Here we turn to 19 point defects in crystals that contain nitrogen. Their maximum shift of a host atom and outward shift of the neighbours, as calculated with MACE-MPA-0+D3(BJ) in MACE, are listed in the table that follows.

```
crystal	crystal structure	defect	max. shift of a host atom (Å)	mean outward shift of neighbours (Å)
Si4GeSnN8	Pm	N vacancy (site 1 of 8), cell of 27 atoms	0.541	-0.12
ScAl2GaN4	Pm	N vacancy (next to 1 Al, 1 Ga and 2 Sc), +3% biaxial strain in the (010) plane, cell of 31 atoms	0.308	-0.10
Si5GeN8	Pm	N vacancy (site 2 of 8), cell of 27 atoms	0.124	-0.08
Sc3InN4	I4/mmm	Sc-on-In antisite, cell of 32 atoms	0.054	-0.05
Al2Ga3InN6	Cm	N vacancy (next to 2 Al and 2 Ga), cell of 35 atoms	0.215	-0.05
Al5InN6	Cm	N vacancy (site 5 of 6), cell of 23 atoms	0.103	-0.05
GaInN2	R3m	N vacancy (next to 3 Ga and 1 In), cell of 27 atoms	0.408	-0.03
SiGe4SnN8	R3m	N vacancy (next to 2 Ge, 1 Si and 1 Sn), cell of 27 atoms	0.402	-0.02
Al3InN4	P3m1	N vacancy (site 2 of 4), cell of 31 atoms	0.309	-0.02
Si3Ge3N8	P-6	Si vacancy, cell of 27 atoms	0.183	0.02
ZrNCl	R-3m	N vacancy, cell of 23 atoms	0.100	0.03
Sc5InN6	C2/m	N vacancy (next to 6 Sc), cell of 23 atoms	0.082	0.07
YScInN3	Cmmm	Y vacancy (site 2 of 2), cell of 23 atoms	0.135	0.09
Y2Sc3AlN6	C2/m	Sc vacancy (site 2 of 2), cell of 35 atoms	0.217	0.13
Sc3In2N5	R-3m	Sc vacancy (site 1 of 2), cell of 29 atoms	0.138	0.14
Sc4InN5	I4/m	Sc vacancy, cell of 29 atoms	0.150	0.14
Si3N4	I-43d	Si vacancy, cell of 27 atoms	0.215	0.15
InAlN2	P3m1	In-on-Al antisite, cell of 36 atoms	0.223	0.21
Al3GaB2N6	P31m	Ga-on-B antisite, cell of 36 atoms	0.278	0.26
```

The maximum shift of a host atom ranges from 0.054 Å for the Sc-on-In antisite in Sc3InN4 up to 0.541 Å for the N vacancy in Si4GeSnN8. The outward shift of the neighbours does not appear to follow the maximum shift of a host atom in any clear way across this table. The 4 crystals that contain germanium have a mean maximum shift of a host atom of 0.312 Å, while the remaining ones average 0.196 Å. With 0.215 Å and 0.217 Å, the N vacancy in Al2Ga3InN6 and the Sc vacancy in Y2Sc3AlN6 hardly differ in maximum shift of a host atom, and yet the outward shift of the neighbours of the N vacancy in Al2Ga3InN6, -0.05 Å, is clearly distinct from that of the Sc vacancy in Y2Sc3AlN6, 0.13 Å.